The table below gives the maximum atomic spin moment and maximum gap near the Fermi level of 8 point defects in crystals that contain indium. I calculated all values with r2SCAN+rVV10 in VASP 6.6.1. I took the structures from an earlier relaxation with PBE.

```
crystal    crystal structure                                                                defect  max. spin moment of an atom (μB)  max. gap near the Fermi level (eV)
InNi2SbO6                 R3                                                                25% Zn                              1.68                               0.923
AlIn3N4                   Pm                            In vacancy (site 2 of 3), cell of 31 atoms                              0.52                               0.314
AlInCu2O4               C2/m                                                                25% Pd                              0.47                               0.203
Al3GaInN5                R3m                                            Pb-doped, cell of 40 atoms                              0.28                               0.534
ScInN2                  R-3m  In vacancy, +2% biaxial strain in the (0001) plane, cell of 27 atoms                              0.26                               2.105
YScInN3                 Imm2                                            Ge-doped, cell of 30 atoms                              0.26                               0.824
AlInO3                   R32                                            Pb-doped, cell of 40 atoms                              0.22                               1.265
Al4GaInN6                 Cm                             N vacancy (site 5 of 6), cell of 35 atoms                              0.08                               2.267
```

Crystals with a larger maximum gap near the Fermi level mostly have a smaller maximum atomic spin moment. The tendency does not hold for InNi2SbO6 with 25% Zn and AlInCu2O4 with 25% Pd. The maximum gap near the Fermi level is 0.923 eV for InNi2SbO6 with 25% Zn and 0.203 eV for AlInCu2O4 with 25% Pd, so it is larger for InNi2SbO6 with 25% Zn, whereas the maximum atomic spin moment of InNi2SbO6 with 25% Zn (1.68 μB) is larger than that of AlInCu2O4 with 25% Pd (0.47 μB). The N vacancy in Al4GaInN6 has the largest maximum gap near the Fermi level in the table, at 2.267 eV, while AlInCu2O4 with 25% Pd has the smallest, at 0.203 eV.